This table holds 14 crystals of space group Cm. Each row gives the transverse speed of sound, Poisson's ratio and volume per atom, calculated with PET-MAD-S 1.6 in UPET.

| crystal | transverse speed of sound (km/s) | Poisson's ratio | volume per atom (Å³) |
|---|---|---|---|
| Y2ScInN4 | 4.1 | 0.2497 | 13.384 |
| TaNb3Bi2As2 | 2.7 | 0.2549 | 20.098 |
| Al6Sb5As | 2.6 | 0.2693 | 28.363 |
| Zr5HfCN5 | 4.2 | 0.2235 | 12.229 |
| TaW2SiGe5 | 3.5 | 0.1754 | 15.088 |
| HfTa2NbC4 | 3.6 | 0.2404 | 11.420 |
| AlGa3Sb3P | 2.6 | 0.2506 | 26.689 |
| Be5HgTe6 | 2.3 | 0.2529 | 24.494 |
| Y2ScAlGaN5 | 3.4 | 0.3404 | 11.870 |
| Al2PN | 5.1 | 0.2687 | 14.698 |
| ZnAg2SnSe3S | 1.7 | 0.3632 | 25.401 |
| Sn2Pb4TeSe2S3 | 1.6 | 0.2796 | 28.925 |
| Al5GaSbAs3P2 | 3.3 | 0.2557 | 23.095 |
| Al3GaSb3P | 2.7 | 0.2625 | 26.899 |

Crystals with a higher transverse speed of sound mostly have a smaller volume per atom. An exception is Al2PN against HfTa2NbC4: Al2PN has the higher transverse speed of sound of the two (5.1 km/s against 3.6 km/s), yet its volume per atom of 14.698 Å³ is larger than that of HfTa2NbC4 (11.420 Å³).

We see the same break with Al3GaSb3P and Be5HgTe6. For Al3GaSb3P, the transverse speed of sound is 2.7 km/s and the volume per atom is 26.899 Å³. For Be5HgTe6, the transverse speed of sound is 2.3 km/s and the volume per atom is 24.494 Å³. So Al3GaSb3P has the higher transverse speed of sound, yet its volume per atom is larger. The mean volume per atom is 13.045 Å³ for the 4 crystals that contain nitrogen and 23.047 Å³ for all others. Sn2Pb4TeSe2S3 has the largest volume per atom in the table, at 28.925 Å³. HfTa2NbC4 has the smallest, at 11.420 Å³.